This table gives calculated elastic constants C13 for 20 crystals that contain lithium. The calculations used PBE and were run in GPAW. The mean atomic mass is set by the formula alone, not by the calculations.

| crystal | mean atomic mass (u) | C13 (GPa) |
|---|---|---|
| LiZnFe2As2 (P4mm) | 56 | 57.9 |
| LiBeP (P4/nmm) | 16 | 25.0 |
| NaLiSc2Se4 (P4/mmm) | 54 | 24.5 |
| Li3PSe4 (I-42m) | 46 | 24.4 |
| LiYS2 (R-3m) | 40 | 22.2 |
| Li2AlGaGe2 (R3m) | 43 | 21.1 |
| LiGaSeS (P3m1) | 47 | 18.5 |
| Li3SI (R3) | 36 | 18.4 |
| LiGaS2 (P3m1) | 35 | 17.8 |
| LiAlS2 (R3m) | 25 | 17.7 |
| NaLiS2 (P6_3/mmc) | 24 | 13.3 |
| LiGaAsI (R3m) | 70 | 13.0 |
| NaLiSe2 (P6_3/mmc) | 47 | 12.2 |
| Li5Bi (R32) | 41 | 9.4 |
| Li3GaIn (R3m) | 41 | 7.7 |
| CsLiBr2 (P4/nmm) | 75 | 4.4 |
| Li3As (P6_3/mmc) | 24 | 3.6 |
| Li3Sb (P6_3/mmc) | 36 | 2.3 |
| Li3Bi (P6_3/mmc) | 57 | 2.0 |
| Li9Ge4 (P6_3/mmc) | 27 | -2.7 |

The range of elastic constant C13 runs from -2.7 GPa for Li9Ge4 up to 57.9 GPa for LiZnFe2As2. Sorting by mean atomic mass leaves the elastic constant C13 scattered without a visible pattern.